**Volume per atom and formation energy for a set of crystals of space group P6/mmm**

The values below are calculated, not measured. They give the volume per atom and formation energy of 14 crystals of space group P6/mmm, from PET-OMat-S runs in UPET.

| crystal | volume per atom (Å³) | formation energy (eV/atom) |
|---|---|---|
| BaTl2 | 35.923 | -0.366 |
| SrAl2 | 27.177 | -0.218 |
| NaHg2 | 26.163 | -0.246 |
| Zn2Bi | 22.510 | 0.188 |
| RhSn | 20.020 | -0.428 |
| Hf4Al3 | 19.171 | -0.359 |
| NaLaPt10 | 18.676 | -0.472 |
| NaLaPd10 | 18.506 | -0.297 |
| LuSi2 | 18.248 | -0.430 |
| ZrAl2 | 18.192 | -0.442 |
| ThIr5 | 17.924 | -0.431 |
| LaIr3Si2 | 17.056 | -0.937 |
| YCu5 | 14.887 | -0.197 |
| CaNi5 | 13.644 | -0.109 |

The volume per atom is largest for BaTl2 (35.923 Å³) and smallest for CaNi5 (13.644 Å³). No clear pattern connects the formation energy with the volume per atom in this table. BaTl2 and Hf4Al3 are close in formation energy, with -0.366 eV/atom and -0.359 eV/atom. In volume per atom they are far apart, at 35.923 Å³ and 19.171 Å³.